**Crystals of three elements: maximum zone-centre phonon frequency without LO shift and volume per atom**

Calculations with PBE in Quantum ESPRESSO provide the maximum zone-centre phonon frequency without LO shift and volume per atom of the 15 crystals of three elements shown in the table below.

```
crystal                max. phonon at Γ, no LO shift (cm⁻¹)  volume per atom (Å³)
Sc2AgSn (F-43m)                                       173.1                21.888
Na3ICl2 (P-3m1)                                       206.0                26.932
TiPtSn (half-Heusler)                                 206.9                20.103
MgNiBi (half-Heusler)                                 216.0                20.576
LiCuCl2 (P3m1)                                        327.4                20.352
Ba2Br2O (Cmmm)                                        346.5                31.689
CaAl2Si2 (P-3m1)                                      375.1                21.173
YInN2 (I4_1/amd)                                      478.5                13.955
BePdF6 (R-3)                                          570.6                10.740
Mg3ZnO4 (P4/mmm)                                      587.3                 9.770
CaTiO3 (Amm2)                                         628.5                11.995
BiSbO4 (Cmmm)                                         654.0                14.798
HfSiC2 (R3m)                                          765.6                13.370
WSiO4 (P-42_1m)                                       847.2                 9.575
AlB2N3 (Cm)                                          1287.1                 8.827
```

Within this set, the largest volume per atom belongs to Ba2Br2O (31.689 Å³), while the smallest volume per atom is found for AlB2N3 (8.827 Å³). Crystals with a larger volume per atom tend, on the whole, to have a lower maximum zone-centre phonon frequency without LO shift. Ba2Br2O departs from this trend. Its volume per atom is larger than that of TiPtSn (31.689 Å³ against 20.103 Å³), yet its maximum zone-centre phonon frequency without LO shift is higher (346.5 cm⁻¹ against 206.9 cm⁻¹).